The table covers 7 crystals of space group R3m. Its columns give the maximum atomic spin moment and Fermi velocity. Every value comes from a calculation with PBEsol in VASP 6.6.1.

```
crystal  max. spin moment of an atom (μB)  mean Fermi velocity (×10⁵ m/s)
MnZnSeS                             4.167                            3.12
MnHgTe2                             4.209                            2.75
SrTiO2                              0.313                            2.32
CdCoTe2                             1.395                            3.15
CrCdSe2                             3.580                            2.96
Fe2NiPt                             2.705                            2.81
CrCdS2                              3.511                            2.77
```

The Fermi velocity ranges from 2.32 ×10⁵ m/s for SrTiO2 to 3.15 ×10⁵ m/s for CdCoTe2. The table shows no clear relation between the Fermi velocity and the maximum atomic spin moment. The Fermi velocity is almost equal for MnZnSeS (3.12 ×10⁵ m/s) and CdCoTe2 (3.15 ×10⁵ m/s). The maximum atomic spin moment is not: 4.167 μB for MnZnSeS, 1.395 μB for CdCoTe2.